Listed here are ionisation energy and minimum direct gap for 20 films that contain aluminium. They were obtained from calculations with the unnamed code at the r2SCAN level. Structures were taken from a prior relaxation with PBEsol.

```
crystal             crystal structure    film  ionisation energy (eV)  minimum direct gap (eV)
AlIn2Cu3O6(010)                  C2/m  14.2 Å                     4.0                    0.506
AlGaAg2As2I2(100)                  C2   6.1 Å                     5.0                    1.746
ScAl2InN4(11-20)                 P3m1   6.6 Å                     5.0                    1.865
AlIn4Sb2P3(11-20)                 R3m   6.4 Å                     5.2                    0.723
AlGa2BAs4(11-20)                 P3m1   9.6 Å                     5.2                    1.232
AlGaIn2As4(010)                    Cm   6.2 Å                     5.3                    0.848
Al2GaBSb2As2(010)                  Cm  10.0 Å                     5.3                    1.037
Ga3AlAs4(11-20)                   R3m   6.0 Å                     5.3                    0.717
Al3Ga2SbAs4(11-20)                R3m   6.1 Å                     5.3                    0.388
GaAlAs2(11-20)                    R3m  10.0 Å                     5.4                    1.488
Al3SbAsP(010)                      Cm   6.1 Å                     5.5                    0.571
Al3InAs4(010)                      Cm   6.1 Å                     5.6                    1.246
AlInAs2(11-20)                    R3m   4.2 Å                     5.6                    2.199
Al2InAsP2(11-20)                 P3m1   6.0 Å                     5.7                    0.883
Al2GaInP4(11-20)                  R3m   7.9 Å                     5.8                    1.927
AlGa4P2N3(11-20)                  R3m   3.4 Å                     6.0                    2.732
AlAgS2(11-20)                    P3m1  15.7 Å                     6.0                    1.996
ScZnAlO4(11-20)                   R3m   8.0 Å                     6.1                    3.758
YAlO3(11-20)                     R-3c   5.3 Å                     6.6                    4.677
NbAlO4(010)                      Pnc2  11.5 Å                     7.6                    3.476
```

In general, the minimum direct gap is larger where the ionisation energy is higher. The relation is a tendency, not a rule. A counterexample is Al3SbAsP(010) against AlGaAg2As2I2(100): its ionisation energy is higher (5.5 eV against 5.0 eV), but its minimum direct gap of 0.571 eV is smaller than the 1.746 eV of AlGaAg2As2I2(100). The mean minimum direct gap is 3.104 eV over the 4 crystals that contain oxygen and 1.350 eV over all other entries.